This table covers 6 films that contain oxygen. For each, the minimum direct gap, ionisation energy and electron affinity were computed with RPBE. Quantum ESPRESSO 7.5 was used. Before these calculations, the structures had been relaxed with PBE.

| crystal | crystal structure | film | minimum direct gap (eV) | ionisation energy (eV) | electron affinity (eV) |
|---|---|---|---|---|---|
| SiGeO4(001) | P2_1/c | 4.7 Å | 1.6 | 7.197 | 5.60 |
| Ga2O3(100) | C2/m | 6.1 Å | 2.3 | 6.943 | 4.70 |
| ZnO(10-10) | wurtzite | 11.4 Å | 1.0 | 5.670 | 4.64 |
| Rh2O3(0001) | R-3c | 7.0 Å | 0.4 | 4.762 | 4.44 |
| ZnWO4(001) | P2/c | 10.0 Å | 3.5 | 7.623 | 4.32 |
| SiO2(100) | rutile | 6.4 Å | 4.7 | 8.645 | 3.99 |

A tendency is seen between ionisation energy and minimum direct gap. Where the ionisation energy is higher, the minimum direct gap is mostly larger too. One exception is SiGeO4(001) compared with Ga2O3(100): SiGeO4(001) has the higher ionisation energy of the two (7.197 eV against 6.943 eV), yet its minimum direct gap is smaller (1.6 eV against 2.3 eV). Of all entries, the minimum direct gap of SiO2(100) is largest (4.7 eV). That of Rh2O3(0001) is smallest (0.4 eV).